## Data on elastic constant C11 and transverse speed of sound for crystals that contain silicon

We report the calculated elastic constant C11 and transverse speed of sound of 9 crystals that contain silicon. All values come from HSE06 runs in the unnamed plane-wave code.

```
crystal,structure,C11 (GPa),transverse speed of sound (km/s)
NbMoSi4,P4/mmm,349.02,5.409
Zn2Si,antifluorite,108.67,2.575
AuSi,NiAs type,141.92,1.368
Sr6SiGeO2,P4/mmm,107.89,3.124
ZnGa2SiAs4,I-42m,118.85,3.093
Ba6SiGeO2,P4/mmm,81.79,2.354
LiCo2Si,Heusler,377.47,4.730
FeSi2,P4/mmm,418.92,5.399
Ca6SiGeO2,P4/mmm,136.85,4.313
```

- At the extremes of transverse speed of sound lie NbMoSi4, with 5.409 km/s, and AuSi, with 1.368 km/s.
- In most cases, the transverse speed of sound is higher where the elastic constant C11 is higher.
- AuSi departs from this trend: its elastic constant C11 of 141.92 GPa exceeds the 107.89 GPa of Sr6SiGeO2, yet its transverse speed of sound of 1.368 km/s is lower than the 3.124 km/s of Sr6SiGeO2.